Set: 7 crystals that contain tellurium. Quantities: densities of states near the Fermi level. Source: PBEsol calculations in Quantum ESPRESSO. Before these calculations, the geometries were relaxed with PBE+D3(BJ). The column of mean atomic mass needs no calculation. The formula fixes it.

```
crystal	structure	DOS within 0.2 eV of the Fermi level (states/eV per atom)	mean atomic mass (u)
NbTeS	R3m	1.043	84
ReTeS	R3m	0.812	115
NiSbTe4	P2/m	0.597	115
ReWTeS3	P3m1	0.492	99
ReWTe2S2	P-6m2	0.352	115
ZrTeSe	P3m1	0.266	99
ZrHfTe2Se2	Pm	0.215	114
```

The density of states near the Fermi level is highest for NbTeS and lowest for ZrHfTe2Se2. The two values are 1.043 states/eV per atom and 0.215 states/eV per atom. Sorting by mean atomic mass does not sort the density of states near the Fermi level in any clear way. The 4 crystals that contain sulfur have a mean density of states near the Fermi level of 0.675 states/eV per atom. The rest average 0.359 states/eV per atom.